### Calculated density of states near the Fermi level and density across crystals that contain titanium

Calculations with PBE+D3(BJ) in the unnamed code supply the density of states near the Fermi level and density of 14 crystals that contain titanium, which the following table sets side by side.

| crystal | DOS within 0.2 eV of the Fermi level (states/eV per atom) | density (g/cm³) |
|---|---|---|
| TiReS4 (P-6m2) | 0.62 | 5.687 |
| TiPtTeSe3 (Cm) | 0.28 | 7.623 |
| Ti3SeS5 (P3m1) | 0.21 | 3.837 |
| Ti2W3 (Fmmm) | 1.11 | 13.726 |
| TiTeS (P-6m2) | 0.76 | 5.363 |
| TiTaSe4 (P-6m2) | 0.65 | 7.303 |
| Ti2SeS3 (P3m1) | 0.22 | 4.019 |
| TiMoSe4 (P-6m2) | 0.23 | 6.263 |
| NaTiWO4 (P3m1) | 0.43 | 6.978 |
| Ti3Te2S4 (P-3m1) | 0.41 | 4.835 |
| Ti2AlPd3I2 (I-4m2) | 0.87 | 6.987 |
| TiSnS4 (P2/m) | 0.16 | 3.983 |
| TiSnSeS3 (P3m1) | 0.34 | 4.559 |
| TiSnTe4 (P2/m) | 0.52 | 6.535 |

Between TiSnS4, at 0.16 states/eV per atom, and Ti2W3, at 1.11 states/eV per atom, lie the densities of states near the Fermi level of all the other crystals. Crystals with a higher density mostly have a higher density of states near the Fermi level as well. The trend does not hold for TiPtTeSe3 and TiTeS. The density of TiPtTeSe3 (7.623 g/cm³) exceeds that of TiTeS (5.363 g/cm³), while the density of states near the Fermi level of TiPtTeSe3 (0.28 states/eV per atom) is lower than the 0.76 states/eV per atom of TiTeS. Among the crystals, 6 contain selenium. Their mean density of states near the Fermi level is 0.32 states/eV per atom, against 0.61 states/eV per atom for all the others. Similar densities do not guarantee similar densities of states near the Fermi level. NaTiWO4 has 6.978 g/cm³ and 0.43 states/eV per atom, while Ti2AlPd3I2 has 6.987 g/cm³ and 0.87 states/eV per atom.